For this table I ran VASP with r2SCAN on 7 films that contain sulfur and took their mean nearest-neighbour distance, minimum direct gap, surface energy and electron affinity from the output.

| crystal | crystal structure | film | mean nearest-neighbour distance (Å) | minimum direct gap (eV) | surface energy (J/m²) | electron affinity (eV) |
|---|---|---|---|---|---|---|
| CdHgS2(100) | Pmn2_1 | 12.7 Å | 2.50 | 1.4 | 0.303 | 4.5 |
| CdPbSeS(11-20) | P3m1 | 8.1 Å | 2.63 | 1.8 | 0.332 | 3.8 |
| Cu2S(001) | P4_32_12 | 13.0 Å | 2.24 | 1.2 | 0.536 | 3.4 |
| Mg2SeS(100) | Pmmn | 7.5 Å | 2.47 | 2.1 | 0.851 | 3.3 |
| HgPbS2(11-20) | R3m | 4.1 Å | 2.44 | 2.3 | 0.147 | 3.2 |
| BaS(11-20) | NiAs type | 8.7 Å | 3.05 | 2.6 | 0.641 | 1.7 |
| SrS(110) | rock salt | 8.5 Å | 2.89 | 2.8 | 0.903 | 1.6 |

I see a general trend: a larger minimum direct gap usually comes with a smaller electron affinity. An exception I noticed is CdHgS2(100): its minimum direct gap of 1.4 eV is above the 1.2 eV of Cu2S(001), but its electron affinity, 4.5 eV, is larger than the 3.4 eV I get for Cu2S(001). The spread in minimum direct gap is set by SrS(110), at 2.8 eV, and Cu2S(001), at 1.2 eV.